r2SCAN calculations performed in VASP provide the change in volume per atom and maximum atomic spin moment of the 9 point defects in crystals that contain iron collected here.

| crystal | crystal structure | defect | change in volume (%) | max. spin moment of an atom (μB) |
|---|---|---|---|---|
| Sr2FeClO3 | P4/nmm | 16.7% N | -0.2 | 3.98 |
| Ba2NbFeO6 | P4/mmm | 4.17% Cl | 4.8 | 3.90 |
| FeBO3 | R-3c | Mn-doped, cell of 40 atoms | -0.3 | 4.11 |
| FeNi3 | Cu3Au type | Au-doped, cell of 32 atoms | 1.8 | 3.19 |
| FeF3 | R-3c | Cl-doped, cell of 32 atoms | 4.3 | 4.33 |
| Ba2FeWO6 | Fm-3m | Ga-doped, cell of 40 atoms | -0.1 | 3.69 |
| Fe2N | P-31m | C-doped, cell of 27 atoms | -1.1 | 3.08 |
| LaFe2BiO6 | R3 | Pb-doped, cell of 30 atoms | 6.2 | 3.97 |
| InFeO3 | R3c | 12.5% Cd | 1.6 | 4.13 |

Neither a rising nor a falling trend of the change in volume per atom with the maximum atomic spin moment can be identified in these data. With 4.33 μB, Cl-doped FeF3 has the largest maximum atomic spin moment of all entries, whereas the maximum atomic spin moment of C-doped Fe2N, 3.08 μB, is the smallest.